Results for crystals that contain chromium: mean nearest-neighbour distance and density

Listed below are the mean nearest-neighbour distance and density of 16 crystals that contain chromium. The numbers come from calculations with r2SCAN as the method and the unnamed code as the code. Mean atomic masses were worked out from the formulas and do not depend on the method of calculation.

```
crystal             mean nearest-neighbour distance (Å)  mean atomic mass (u)  density (g/cm³)
CrPt3 (Cu3Au type)                                 2.76                 159.3           17.889
Cr2Pd3Pt3 (Fmmm)                                   2.75                 126.1           14.229
Nb5Cr4W (P4/mmm)                                   2.69                  85.6            9.386
NaCrSe2 (R-3m)                                     2.67                  58.2            4.668
NbCr2 (P6_3/mmc)                                   2.56                  65.6            7.900
TaNbCr4 (P6_3mc)                                   2.55                  80.3            9.709
Ta3NbCr8 (P3m1)                                    2.55                  87.6           10.620
NbCrAlC (P6_3mc)                                   2.20                  46.0            5.976
TaCrAlC (P6_3mc)                                   2.19                  68.0            8.902
TaCrC2 (P4/mmm)                                    2.17                  64.2           10.301
HfCrCN (P3m1)                                      2.12                  64.1           10.462
CrWN2 (R3)                                         2.07                  66.0           11.996
Cr2WMoN4 (P2/m)                                    2.06                  55.0           10.077
Ti3CrAlN5 (Cm)                                     2.04                  29.3            5.314
ScCrO3 (R3c)                                       1.99                  29.0            4.579
CrHO2 (Pnma)                                       1.39                  21.3            4.336
```

The mean atomic mass and the mean nearest-neighbour distance move mostly in the same direction: a higher mean atomic mass usually goes with a larger mean nearest-neighbour distance. The tendency does not hold for TaCrAlC compared with NaCrSe2. With 68.0 u its mean atomic mass is higher than the 58.2 u of NaCrSe2, while its mean nearest-neighbour distance of 2.19 Å is smaller than 2.67 Å.

Likewise, the mean atomic mass of CrWN2 is higher than that of NbCrAlC, with 66.0 u against 46.0 u, while the mean nearest-neighbour distance of CrWN2 is smaller, at 2.07 Å against 2.20 Å. Of all crystals in the table, CrPt3 has the largest mean nearest-neighbour distance, at 2.76 Å, and CrHO2 the smallest, at 1.39 Å.